Calculated mean nearest-neighbour distance and surface energy of films with (10-11) faces

The table below lists the mean nearest-neighbour distance and surface energy of 8 films with (10-11) faces, all calculated with SevenNet-0 in SevenNet.

```
crystal          crystal structure    film  mean nearest-neighbour distance (Å)  surface energy (J/m²)
Al4Cd(10-11)                  R-3m  10.0 Å                               2.7921                   0.49
CaMg2Sb2(10-11)              P-3m1  10.6 Å                               2.8981                   0.54
BaCd2P2(10-11)               P-3m1   6.9 Å                               2.7367                   0.32
VB2(10-11)                  P6/mmm   7.8 Å                               1.8870                   1.94
TiB2(10-11)                 P6/mmm  10.1 Å                               1.9230                   2.57
Bi(10-11)                     R-3m  14.8 Å                               3.0920                   0.19
TaN(10-11)                   P-62m   7.3 Å                               2.0463                   1.48
Rh(10-11)                      hcp   8.3 Å                               2.6447                   1.84
```

Of all the crystals listed, TiB2(10-11) has the highest surface energy (2.57 J/m²) and Bi(10-11) the lowest (0.19 J/m²). Crystals with a larger mean nearest-neighbour distance tend, on the whole, to have a lower surface energy. This does not hold for every pair. Although the mean nearest-neighbour distance of CaMg2Sb2(10-11) (2.8981 Å) is larger than that of BaCd2P2(10-11) (2.7367 Å), the surface energy of CaMg2Sb2(10-11) is higher: 0.54 J/m² against 0.32 J/m².